**Calculated density and volume per atom of crystals of three elements**

For 10 crystals of three elements, the table gives the density and volume per atom. These are calculated values, obtained with MEAM in LAMMPS. The mean atomic mass is included for reference and follows from the formula, not from any calculation.

| crystal | density (g/cm³) | mean atomic mass (u) | volume per atom (Å³) |
|---|---|---|---|
| Al5CoNi4 (P4/mmm) | 5.98 | 42.9 | 11.9 |
| Al3CoNi2 (Cmmm) | 5.97 | 42.9 | 11.9 |
| Al4Co3Ni (Im-3m) | 6.08 | 42.9 | 11.7 |
| MnFe4Co2 (Fmm2) | 8.09 | 56.6 | 11.6 |
| Fe2CoNi2 (P4/n) | 8.39 | 57.6 | 11.4 |
| Fe2Co2Ni (C2/m) | 8.36 | 57.6 | 11.5 |
| FeCoNi (Imm2) | 8.45 | 57.8 | 11.4 |
| MnFeNi6 (Pmm2) | 8.50 | 57.9 | 11.3 |
| Fe3CoNi8 (Pmmm) | 8.57 | 58.0 | 11.2 |
| FeCo2Ni (P4/mmm) | 8.60 | 58.1 | 11.2 |

The density spans from 5.97 g/cm³ for Al3CoNi2 to 8.60 g/cm³ for FeCo2Ni. The density and the volume per atom tend to move in opposite directions, so a higher density usually comes with a smaller volume per atom. Crystals that contain iron, 7 in this table, average 8.42 g/cm³ in density, while the others average 6.01 g/cm³.